I ran MGGAC calculations in VASP 6.6.1 for 7 crystals that contain tellurium, and the table collects the resulting minimum direct gaps. The structures themselves come from an earlier relaxation with PBEsol. No calculation lies behind the mean atomic mass. The formula fixes it.

```
crystal           minimum direct gap (eV)  mean atomic mass (u)
Mg2ZnCdTe4 (Cm)                       2.7                    92
Li3NbTe3Se (R3m)                      2.4                    72
Mg2ZnPbTe4 (Cm)                       2.2                   104
Mg2ZnHgTe4 (Cm)                       2.1                   103
NbAg3Te3Se (R3m)                      1.7                   110
NbCu3Te3Se (R3m)                      1.7                    93
NbAu3Te3Se (R3m)                      1.5                   143
```

As a rule of thumb, the mean atomic mass and the minimum direct gap pull in opposite directions here: where the mean atomic mass is higher, the minimum direct gap tends to be smaller. The tendency does not hold for Mg2ZnPbTe4 compared with NbCu3Te3Se. Although the mean atomic mass of Mg2ZnPbTe4 is higher (104 u against 93 u), its minimum direct gap, 2.2 eV, is larger than the 1.7 eV of NbCu3Te3Se. The 4 crystals that contain niobium average 1.8 eV in minimum direct gap. The remaining ones average 2.3 eV. Nearly equal mean atomic masses need not mean similar minimum direct gaps. Mg2ZnCdTe4 has 92 u and 2.7 eV, NbCu3Te3Se has 93 u and 1.7 eV. The largest minimum direct gap in the table belongs to Mg2ZnCdTe4, at 2.7 eV, and the smallest to NbAu3Te3Se, at 1.5 eV.